## Results for crystals that contain selenium: mean nearest-neighbour distance, density and minimum direct gap

Calculations with HSE06 in the unnamed code give the mean nearest-neighbour distance, density and minimum direct gap listed below for 15 crystals that contain selenium.

<table>
<tr><th>crystal</th><th>mean nearest-neighbour distance (Å)</th><th>density (g/cm³)</th><th>minimum direct gap (eV)</th></tr>
<tr><td>GaCdSbSe (R3m)</td><td>2.5701</td><td>5.5</td><td>0.9</td></tr>
<tr><td>Mg2ZnCdSe4 (I-42m)</td><td>2.5254</td><td>4.3</td><td>2.6</td></tr>
<tr><td>CdHg2Se2S (Cmc2_1)</td><td>2.5955</td><td>6.9</td><td>0.6</td></tr>
<tr><td>Ba2HfSe4 (I4/mmm)</td><td>2.7841</td><td>5.8</td><td>1.4</td></tr>
<tr><td>In4GeSb2Se (I-42m)</td><td>2.6978</td><td>5.5</td><td>0.2</td></tr>
<tr><td>Cu2ZnSnSe4 (I-42m)</td><td>2.4564</td><td>5.6</td><td>0.7</td></tr>
<tr><td>Ba2HfSe2S2 (I4/mmm)</td><td>2.7558</td><td>5.6</td><td>1.4</td></tr>
<tr><td>Zn6SeS5 (P-62m)</td><td>2.5101</td><td>5.1</td><td>1.4</td></tr>
<tr><td>ZnCu2SnSe3S (Cm)</td><td>2.3830</td><td>5.3</td><td>0.8</td></tr>
<tr><td>ZnAu2SnSe3S (Cm)</td><td>2.4486</td><td>6.9</td><td>0.5</td></tr>
<tr><td>GeSnSe4 (I-4)</td><td>2.3936</td><td>4.5</td><td>2.5</td></tr>
<tr><td>CdAg2GeSe2S2 (Fmm2)</td><td>2.3952</td><td>5.2</td><td>1.1</td></tr>
<tr><td>SrAlGaSe4 (P4/nbm)</td><td>2.5264</td><td>4.4</td><td>3.1</td></tr>
<tr><td>ScAlCu2SeS3 (P1)</td><td>2.3198</td><td>3.7</td><td>2.8</td></tr>
<tr><td>ZnCd4Te4Se (R3m)</td><td>2.7325</td><td>5.6</td><td>1.3</td></tr>
</table>

As a general tendency, the density is lower where the minimum direct gap is larger. One exception concerns Ba2HfSe4 and ZnCu2SnSe3S. The minimum direct gap is larger for Ba2HfSe4 (1.4 eV) than for ZnCu2SnSe3S (0.8 eV), while the density of Ba2HfSe4, at 5.8 g/cm³, is higher than that of ZnCu2SnSe3S, at 5.3 g/cm³.

It should be borne in mind that such calculations do not establish whether every one of these crystals can be made. Some are known only on paper.